Computed Debye temperature, shear modulus and net spin moment per atom of selected crystals that contain oxygen

Unnamed-code calculations at the LDA level gave the Debye temperature, shear modulus and net spin moment per atom of 7 crystals that contain oxygen shown in the table.

| crystal | elastic Debye temperature (K) | shear modulus (GPa) | net moment per atom (μB) |
|---|---|---|---|
| LiCrO2 (C2/m) | 718.36 | 89.0 | 0.0 |
| NaCrO2 (C2/m) | 678.00 | 88.3 | 0.0 |
| BaLaFe2O6 (Fm-3m) | 579.29 | 110.6 | 0.6 |
| LaFeO3 (cubic perovskite) | 547.29 | 99.2 | 0.5 |
| V2Mn2O7 (C2/m) | 495.73 | 47.5 | 0.9 |
| V4FeCuO12 (P-1) | 376.26 | 27.1 | 0.3 |
| CrAuO2 (C2/m) | 352.38 | 57.6 | 0.0 |

No clear relation between the net spin moment per atom and the Debye temperature can be seen in this table. Of the crystals in the table, 3 contain chromium. Their mean net spin moment per atom is 0.0 μB, while that of the others is 0.6 μB.